This table gives the formation energy and mean nearest-neighbour distance of 9 crystals of four elements, as obtained from SevenNet-0+D3(BJ) calculations carried out in SevenNet.

```
crystal      structure  formation energy (eV/atom)  mean nearest-neighbour distance (Å)
Ba3ZrHf2O9       P-3m1                       −3.46                               2.2654
Ba2ZrTiO6         Pmm2                       −3.28                               2.1522
SrCaTi2O6       P4/mmm                       −3.24                               2.0979
Mg4ZnSnO6        P-3m1                       −2.25                               2.1372
Si2GeSnO8           C2                       −2.19                               1.6726
K4SiSnO6        P2_1/m                       −2.04                               2.0917
BaMgSe2O7         Ama2                       −1.66                               1.8620
LaGd3Pt4Bi4      P-43m                       −1.02                               2.8993
GaSbTeSe2          R3m                       −0.31                               2.7200
```

The formation energy ranges from −3.46 eV/atom for Ba3ZrHf2O9 to −0.31 eV/atom for GaSbTeSe2. Knowing the mean nearest-neighbour distance of a crystal in this set tells one little about its formation energy. The 3 crystals that contain barium have a mean formation energy of −2.80 eV/atom, compared with −1.84 eV/atom for the remaining crystals.